## Maximum atomic spin moment and gap between filled and empty levels in point defects in crystals that contain indium

The maximum atomic spin moment and gap between filled and empty levels of 7 point defects in crystals that contain indium were calculated with HSE03, using VASP, and are collected in the table. The crystal structures had been relaxed beforehand with PBE.

| crystal | crystal structure | defect | max. spin moment of an atom (μB) | gap between filled and empty levels (eV) |
|---|---|---|---|---|
| InAs | zinc blende | As vacancy, cell of 31 atoms | 0.025 | 0.0 |
| In5As3P2 | R3m | As vacancy (site 2 of 3), cell of 29 atoms | 0.090 | 0.0 |
| AlInP2 | P3m1 | Pb-doped, cell of 36 atoms | 0.115 | 0.0 |
| Ga3InN4 | P3m1 | N vacancy (site 1 of 4), cell of 31 atoms | 0.103 | 0.0 |
| AlInO3 | P6_3/mmc | In vacancy, cell of 29 atoms | 0.324 | 0.2 |
| Ga4In2SeS5 | – | Cd-doped, sheet, cell of 36 atoms | 0.183 | 0.8 |
| YAlIn2N4 | P3m1 | In vacancy (site 2 of 2), +1.5% biaxial strain in the (0001) plane, cell of 31 atoms | 0.554 | 0.8 |

The maximum atomic spin moment of the In vacancy in YAlIn2N4, 0.554 μB, is the largest maximum atomic spin moment in the set. At the other end lies the As vacancy in InAs, with 0.025 μB. In most cases, the gap between filled and empty levels is larger where the maximum atomic spin moment is larger. Comparing the In vacancy in AlInO3 with Cd-doped Ga4In2SeS5 gives a counterexample. The maximum atomic spin moment of the In vacancy in AlInO3 (0.324 μB) exceeds that of Cd-doped Ga4In2SeS5 (0.183 μB), while the gap between filled and empty levels of the In vacancy in AlInO3 (0.2 eV) is smaller than that of Cd-doped Ga4In2SeS5 (0.8 eV). A mean maximum atomic spin moment of 0.331 μB is found for the 3 crystals that contain aluminium, against 0.100 μB for the rest.